Bulk modulus, mean nearest-neighbour distance, Poisson's ratio and longitudinal speed of sound of crystals of 5 elements

LAMMPS calculations with rigid-ion Morse give the bulk modulus, mean nearest-neighbour distance, Poisson's ratio and longitudinal speed of sound of the 15 crystals of 5 elements listed here.

| crystal | structure | bulk modulus (GPa) | mean nearest-neighbour distance (Å) | Poisson's ratio | longitudinal speed of sound (km/s) |
|---|---|---|---|---|---|
| MgScZnAl3O8 | R3m | 201.52 | 1.94 | 0.3204 | 8.76 |
| ZrSiGeSnO8 | I-4m2 | 223.85 | 1.73 | 0.3550 | 7.73 |
| TiZnNi3SiO8 | R3m | 178.24 | 1.81 | 0.2900 | 7.48 |
| TiZn3NiSiO8 | R3m | 176.23 | 1.81 | 0.2916 | 7.30 |
| BaSr2ZrTi2O9 | P-3m1 | 168.62 | 2.14 | 0.2718 | 7.28 |
| BaSrZrTiO6 | Pmmm | 172.08 | 2.16 | 0.2663 | 7.27 |
| BaSrZrTiO6 | F-43m | 171.09 | 2.16 | 0.2748 | 7.17 |
| Mg3ZnSi2Sn2O12 | R3 | 158.49 | 1.90 | 0.3058 | 7.08 |
| Mg2Zn2Ge3SnO12 | R3 | 177.24 | 1.91 | 0.3055 | 7.01 |
| BaSr2Ti2SnO9 | P3m1 | 162.10 | 2.14 | 0.2630 | 6.98 |
| Mg2Zn2SiSnO8 | C2/m | 154.01 | 1.91 | 0.3109 | 6.95 |
| BaSrZrSnO6 | P4/nmm | 167.52 | 2.23 | 0.2544 | 6.94 |
| BaSrZrSnO6 | P4_2/mmc | 166.58 | 2.23 | 0.2558 | 6.90 |
| ZrTiCoNiO6 | R3 | 154.80 | 1.99 | 0.3077 | 6.84 |
| MgZn3Si2Sn2O12 | R3 | 156.59 | 1.89 | 0.3106 | 6.55 |

Where the bulk modulus is higher, the longitudinal speed of sound is usually higher too. Compared with BaSr2ZrTi2O9, Mg2Zn2Ge3SnO12 has a higher bulk modulus, 177.24 GPa against 168.62 GPa, but a lower longitudinal speed of sound, 7.01 km/s against 7.28 km/s. The bulk modulus is highest for ZrSiGeSnO8, at 223.85 GPa, and lowest for Mg2Zn2SiSnO8, at 154.01 GPa.